What this table holds is the maximum atomic spin moment and maximum gap near the Fermi level of 11 point defects in crystals that contain oxygen. None of it is measured: every value comes from PBE+D3(BJ) calculations run in CP2K. The crystal structures were relaxed beforehand with PBEsol, and these calculations start from those structures.

| crystal | crystal structure | defect | max. spin moment of an atom (μB) | max. gap near the Fermi level (eV) |
|---|---|---|---|---|
| MgO | rock salt | Mg vacancy, cell of 31 atoms | 0.2 | 4.708 |
| Mg3ZnO4 | R-3m | Mg vacancy (site 1 of 2), cell of 31 atoms | 0.3 | 3.159 |
| Al3GaO6 | R3 | N-doped, cell of 40 atoms | 0.8 | 3.076 |
| LuAlGa2O6 | R3 | Zn-doped, cell of 40 atoms | 0.1 | 3.032 |
| AlGa3O6 | R3 | Al vacancy, cell of 39 atoms | 0.4 | 3.024 |
| SiO2 | P3_121 | H-doped, cell of 27 atoms | 0.8 | 2.804 |
| SiGeO4 | Pc | H interstitial, cell of 25 atoms | 0.7 | 2.355 |
| Mg3Al2O6 | R3m | 5.56% N | 0.8 | 1.976 |
| AlGaIn2O6 | R3 | Cd-doped, cell of 40 atoms | 0.1 | 1.794 |
| MgZnCdO3 | P3m1 | Cd vacancy, cell of 23 atoms | 0.3 | 1.384 |
| Ga2O3 | C2/m | 12.5% Hg | 0.2 | 1.253 |

Of all the crystals here, the maximum gap near the Fermi level is largest for the Mg vacancy in MgO (4.708 eV) and smallest for Ga2O3 with 12.5% Hg (1.253 eV). In this table the maximum atomic spin moment and the maximum gap near the Fermi level don't show any clear relation to each other.